Data on crystals of the Cu3Au type: Fermi velocity and density of states near the Fermi level

Listed here are 12 crystals of the Cu3Au type together with their Fermi velocity and density of states near the Fermi level, which were computed with SCAN using GPAW 26.7.0. The calculations start from structures that had already been relaxed with PBEsol. The mean atomic mass listed in the table is not a result of the calculations but follows directly from the chemical formula.

| crystal | mean Fermi velocity (×10⁵ m/s) | DOS within 0.2 eV of the Fermi level (states/eV per atom) | mean atomic mass (u) |
|---|---|---|---|
| Fe3Ni | 3.4 | 0.948 | 56.56 |
| NiMo3 | 5.5 | 0.768 | 86.64 |
| NiW3 | 5.5 | 0.716 | 152.55 |
| TiZn3 | 3.9 | 0.712 | 61.00 |
| MnZn3 | 6.6 | 0.464 | 62.77 |
| Cu3Pt | 6.1 | 0.434 | 96.43 |
| Mg3Cd | 10.5 | 0.384 | 46.33 |
| Al3Ag | 13.0 | 0.346 | 47.20 |
| NbZn3 | 5.8 | 0.319 | 72.26 |
| LiGa3 | 13.5 | 0.310 | 54.03 |
| CuAu3 | 8.5 | 0.306 | 163.61 |
| Cu3Au | 8.7 | 0.267 | 96.90 |

The density of states near the Fermi level and the Fermi velocity tend to move in opposite directions: where the density of states near the Fermi level is higher, the Fermi velocity is mostly lower. The tendency does not hold for every pair. Al3Ag has the higher density of states near the Fermi level (0.346 states/eV per atom against 0.306 states/eV per atom for CuAu3), yet its Fermi velocity of 13.0 ×10⁵ m/s is higher than that of CuAu3, at 8.5 ×10⁵ m/s. The 3 crystals that contain nickel have a mean density of states near the Fermi level of 0.811 states/eV per atom, while the remaining ones average 0.394 states/eV per atom. LiGa3 and CuAu3 nearly match in density of states near the Fermi level, at 0.310 states/eV per atom and 0.306 states/eV per atom, but not in Fermi velocity, where they give 13.5 ×10⁵ m/s and 8.5 ×10⁵ m/s.